**Table of outward shift of the neighbours, maximum shift of a host atom and defect formation energy for point defects in crystals that contain zinc**

For 16 point defects in crystals that contain zinc, the outward shift of the neighbours, maximum shift of a host atom and defect formation energy were calculated with PET-MAD-S 1.6 in UPET and are given in the table.

```
crystal     crystal structure                                                                  defect  mean outward shift of neighbours (Å)  max. shift of a host atom (Å)  defect formation energy (eV)
MgZnO2                   P3m1                       Zn-on-Mg antisite (site 2 of 2), cell of 32 atoms                                  0.01                           0.02                           2.4
Sc2ZnAl               Heusler                                     Zn-on-Al antisite, cell of 32 atoms                                 -0.03                           0.03                           0.2
ZnAg6Sn                  Pmm2                                     Ag-on-Sn antisite, cell of 32 atoms                                 -0.03                           0.04                           0.0
MgZn2S3                 I-4m2                                     Zn-on-Mg antisite, cell of 30 atoms                                 -0.08                           0.08                           1.3
HfZn2             cubic Laves                                     Zn-on-Hf antisite, cell of 24 atoms                                  0.00                           0.08                           0.9
Zn3Hg2SeS4                R3m              Se-on-S antisite (next to 1 Hg and 3 Zn), cell of 30 atoms                                  0.08                           0.09                           0.1
ZnAgPt2                  Pmmm     Zn vacancy, +1% biaxial strain in the (100) plane, cell of 31 atoms                                 -0.03                           0.12                           2.6
Zn2CdSeS2               I-4m2                                            Cd vacancy, cell of 29 atoms                                 -0.15                           0.16                           3.9
BaZn2As2               I4/mmm                                            Zn vacancy, cell of 24 atoms                                 -0.06                           0.16                           1.7
ZnGeP2                  I-42d                                            Zn vacancy, cell of 31 atoms                                 -0.16                           0.17                           2.9
MgZn5Te3S3                 Pm                              Zn vacancy (site 5 of 5), cell of 23 atoms                                 -0.12                           0.18                           2.5
Zn3Al2Pt3                  Pm              Zn vacancy (next to 3 Al, 6 Pt and 4 Zn), cell of 31 atoms                                 -0.04                           0.20                           1.0
Zn4Te2SeS                P3m1                        S-on-Te antisite (site 2 of 2), cell of 32 atoms                                 -0.19                           0.21                          -0.8
ZnCd2HgSe4               P3m1                                            Zn vacancy, cell of 31 atoms                                 -0.06                           0.24                           3.2
ZnCd6S7                    Cm                               S vacancy (site 6 of 7), cell of 27 atoms                                 -0.31                           0.69                           3.0
Zn2TeSe                   R3m  Te vacancy, +0.5% biaxial strain in the (0001) plane, cell of 27 atoms                                 -0.41                           0.78                           3.0
```

A tendency is seen for the maximum shift of a host atom to be smaller in crystals whose outward shift of the neighbours is larger. An exception is the Se-on-S antisite in Zn3Hg2SeS4: its outward shift of the neighbours is larger than that of the Zn-on-Al antisite in Sc2ZnAl (0.08 Å against -0.03 Å), yet its maximum shift of a host atom is larger (0.09 Å against 0.03 Å). The Zn vacancy in ZnCd2HgSe4 is also an exception. Although a larger outward shift of the neighbours is recorded for the Zn vacancy in ZnCd2HgSe4 than for the Zn vacancy in ZnGeP2 (-0.06 Å vs. -0.16 Å), a larger maximum shift of a host atom is obtained for it (0.24 Å vs. 0.17 Å). A maximum shift of a host atom of 0.78 Å is calculated for the Te vacancy in Zn2TeSe, the largest value in the table. The smallest, 0.02 Å, belongs to the Zn-on-Mg antisite in MgZnO2. The mean maximum shift of a host atom is 0.39 Å for the 3 crystals that contain tellurium and 0.16 Å for all others in the table. With atoms exchanged with the pure elements as reference, the energies of the neutral defects are given.